This screening covers 12 films that contain aluminium. For each crystal, the ionisation energy, electron affinity and minimum direct gap were computed at the PBE level using Quantum ESPRESSO.

\begin{tabular}{lrrrrr}
\hline
crystal & crystal structure & film & ionisation energy (eV) & electron affinity (eV) & minimum direct gap (eV) \\
\hline
Al4GaP5(100) & I-4m2 & 5.8 Å & 5.57 & 5.109 & 0.59 \\
InAlN2(100) & Pna2\_1 & 11.5 Å & 5.23 & 4.323 & 1.09 \\
Al3GaSb4(11-20) & R3m & 11.0 Å & 4.75 & 4.165 & 0.83 \\
AlGa2As3(010) & Imm2 & 12.2 Å & 5.08 & 4.090 & 1.18 \\
Ga3AlN4(11-20) & P3m1 & 8.0 Å & 5.73 & 3.940 & 1.79 \\
AlAgO2(11-20) & R-3m & 8.7 Å & 5.26 & 3.864 & 1.40 \\
Al2GaP3(100) & I-4m2 & 3.9 Å & 5.89 & 3.667 & 2.24 \\
Al2In3As4P(11-20) & R3m & 4.2 Å & 5.37 & 3.590 & 1.86 \\
CaAl2Ge2(11-20) & P-3m1 & 8.4 Å & 3.85 & 3.505 & 0.54 \\
GaAl3N4(11-20) & P3m1 & 6.3 Å & 5.81 & 3.377 & 2.43 \\
Sc4AlInN6(010) & Cmmm & 20.2 Å & 3.82 & 3.374 & 0.45 \\
YSc2AlN4(010) & C2/m & 6.4 Å & 3.12 & 2.161 & 0.96 \\
\hline
\end{tabular}

Of all crystals listed, Al2GaP3(100) has the highest ionisation energy (5.89 eV). YSc2AlN4(010) has the lowest ionisation energy (3.12 eV). Crystals with a larger minimum direct gap tend to have a higher ionisation energy. The trend is not strict. AlGa2As3(010) and Al4GaP5(100) run against this trend. AlGa2As3(010) has the larger minimum direct gap (1.18 eV against 0.59 eV). Yet its ionisation energy is lower, at 5.08 eV against 5.57 eV. Splitting the table helps here. The 6 crystals that contain gallium average 5.47 eV in ionisation energy, and the rest average 4.44 eV.